The following table gives calculated values of electron affinity and ionisation energy for 12 sheets that contain tellurium. All calculations used r2SCAN and were run in GPAW.

```
crystal,electron affinity (eV),ionisation energy (eV)
In2PbTe4,5.342,5.4
ScTeCl,4.930,7.3
Zr4Te5Se3,4.920,5.0
CdMoTeO6,4.772,8.3
HfTe2,4.749,4.8
Hf4Te5Se3,4.748,4.9
GaIn5Te3Se3,3.978,5.8
Ga3InTe4,3.865,5.6
AlGa3Te4,3.834,5.2
GaIn5Te6,3.796,5.6
Ga3TeSe2,3.674,5.7
Al3GaTe4,3.430,5.1
```

Of all entries, In2PbTe4 has the largest electron affinity (5.342 eV) and Al3GaTe4 the smallest (3.430 eV). Plotting the ionisation energy against the electron affinity for these entries gives no recognizable trend. ScTeCl and Zr4Te5Se3 have nearly the same electron affinity, 4.930 eV and 4.920 eV, but clearly different ionisation energies: 7.3 eV and 5.0 eV.